Calculated volume per atom and density for crystals of space group P6/mmm

In this exercise we look at 15 crystals of space group P6/mmm. Their volume per atom and density were calculated with PBEsol, using VASP, and are listed in the table.

```
crystal     volume per atom (Å³)  density (g/cm³)
LaPb2                       30.6             10.0
PbSb                        29.5              9.3
YPb2                        28.7              9.7
LaYGe4                      22.0              6.5
BaGa5                       21.7              6.2
LaIr3Pb2                    20.8             15.0
NaLaAg10                    20.1              8.5
LaIr3Si2                    16.6             12.9
BaTiIr6Si4                  16.3             12.3
NbP2                        14.3              6.0
GdNi2Si3                    14.0              7.1
WSi2                        13.7              9.7
RuSi2                       13.1              6.6
MgGa6Co6                    12.8              7.9
LuCo4B                      11.6             10.1
```

LaPb2 has the largest volume per atom in the table, 30.6 Å³, and LuCo4B the smallest, 11.6 Å³. Comparing the density with the volume per atom does not reveal any clear pattern here. Dividing the mean atomic mass by the volume per atom gives the density. If the mass is in u and the volume in Å³, the factor 1.6605 turns this into g/cm³. Grouping the crystals helps here: the 4 that contain lead have a mean volume per atom of 27.4 Å³, the rest a mean of 16.0 Å³.